What follows is a table of volumes per atom for 6 crystals of space group P-3m1 that contain osmium, computed with PBE in VASP 6.6.1. The column for mean atomic mass doesn't depend on the calculations at all, only on the formula.

```
crystal,mean atomic mass (u),volume per atom (Å³)
Cs2BaOs2,156.72,44.67
NbOs2Te3,142.69,20.16
NaOs2,134.48,16.67
Li3Os,52.76,15.07
TmOsH,120.06,14.28
Os2C3,83.30,10.54
```

Mostly, the crystals with a higher mean atomic mass also show a larger volume per atom. TmOsH goes against this: its mean atomic mass is higher than that of Li3Os (120.06 u against 52.76 u), yet its volume per atom is smaller, 14.28 Å³ against 15.07 Å³. Cs2BaOs2 has the largest volume per atom here (44.67 Å³), and Os2C3 the smallest (10.54 Å³).